In the table that follows, 10 crystals that contain gallium are listed together with their Young's modulus, bulk modulus and density, as calculated with GFN1-xTB in tblite 0.8.0.

```
crystal              Young's modulus (GPa)  bulk modulus (GPa)  density (g/cm³)
AlGaInAs3 (Cc)                       57.77                  54              5.1
Al4GaInAs6 (C222)                    61.57                  64              4.5
Sc2Al6Ga3InP12 (P1)                  72.86                  70              3.0
Al3GaIn6P10 (C2)                     76.70                  70              3.9
Ga3SbAs3P (Pm)                       79.11                  66              5.3
Al2Ga2As3P (Amm2)                    79.80                  63              4.2
AlGa3SbAsP2 (Pmm2)                   81.09                  64              4.3
AlGaInP3 (Cc)                        89.07                  72              3.7
ScAlGa2In4N8 (C2)                    89.78                  85              6.0
Al2Ga3InP6 (P1)                      91.93                  71              3.5
```

Crystals with a higher bulk modulus tend to have a higher Young's modulus as well. An exception is provided by Sc2Al6Ga3InP12 and Al2Ga2As3P. The bulk modulus is higher for Sc2Al6Ga3InP12, at 70 GPa compared with 63 GPa, yet the Young's modulus of Sc2Al6Ga3InP12 is lower, at 72.86 GPa compared with 79.80 GPa. Averaged over the 5 crystals that contain arsenic, the Young's modulus amounts to 71.87 GPa. For the rest of the table the corresponding mean is 84.07 GPa. Of all entries, the Young's modulus of Al2Ga3InP6 is the highest, with 91.93 GPa. The Young's modulus of AlGaInAs3 is the lowest, with 57.77 GPa.